Results for crystals of four elements: band gap, mean nearest-neighbour distance and density

For 15 crystals of four elements, band gap, mean nearest-neighbour distance and density were calculated with SCAN in VASP. The table sums up what came out. The mean atomic mass in the table is not a calculated result. It follows directly from the formula.

| crystal | mean atomic mass (u) | band gap (eV) | mean nearest-neighbour distance (Å) | density (g/cm³) |
|---|---|---|---|---|
| Ti4VCN4 (R3m) | 31 | 0.00 | 2.096 | 5.484 |
| Al2GaInO6 (P-3m1) | 33 | 3.38 | 1.908 | 5.479 |
| Al6As3P2N (P31m) | 39 | 1.29 | 2.195 | 3.310 |
| HfTiGe2O8 (P-1) | 42 | 2.17 | 1.913 | 6.674 |
| Ti4AlInC2 (P-6m2) | 45 | 0.00 | 2.319 | 5.157 |
| KYSn2O6 (Fm-3m) | 46 | 2.42 | 2.177 | 5.895 |
| Zr3Hf2VN6 (P3m1) | 64 | 0.00 | 2.223 | 9.425 |
| La3AgGeS7 (P6_3) | 68 | 2.31 | 2.466 | 4.885 |
| ZrTiTa2N4 (Pmm2) | 70 | 0.00 | 2.177 | 10.868 |
| SrHf2PbO6 (P4/mmm) | 75 | 3.63 | 2.214 | 9.038 |
| GaIn3As3P (Pm) | 84 | 0.25 | 2.508 | 5.325 |
| Zn2PbSbP (P4mm) | 98 | 0.00 | 2.662 | 6.623 |
| SrPd2BiP (I4mm) | 108 | 0.00 | 2.660 | 8.281 |
| Zr4NiPt3Ge4 (R3m) | 108 | 1.08 | 2.594 | 9.683 |
| InNiAuSn (P3m1) | 122 | 0.00 | 2.605 | 10.638 |

Sorting by mean nearest-neighbour distance mostly sorts by mean atomic mass as well: crystals with a larger mean nearest-neighbour distance generally show a higher mean atomic mass. Compare Ti4AlInC2 with ZrTiTa2N4: Ti4AlInC2 has the larger mean nearest-neighbour distance, 2.319 Å against 2.177 Å, and still its mean atomic mass is lower, 45 u against 70 u.

The same kind of exception shows up for La3AgGeS7 and SrHf2PbO6. Although La3AgGeS7 has the larger mean nearest-neighbour distance of the two (2.466 Å vs. 2.214 Å), its mean atomic mass of 68 u is lower than the 75 u of SrHf2PbO6. Zn2PbSbP comes out on top for mean nearest-neighbour distance with 2.662 Å, while Al2GaInO6 sits at the bottom with 1.908 Å.

These results say nothing about whether each crystal can be made. A few of them exist only on paper.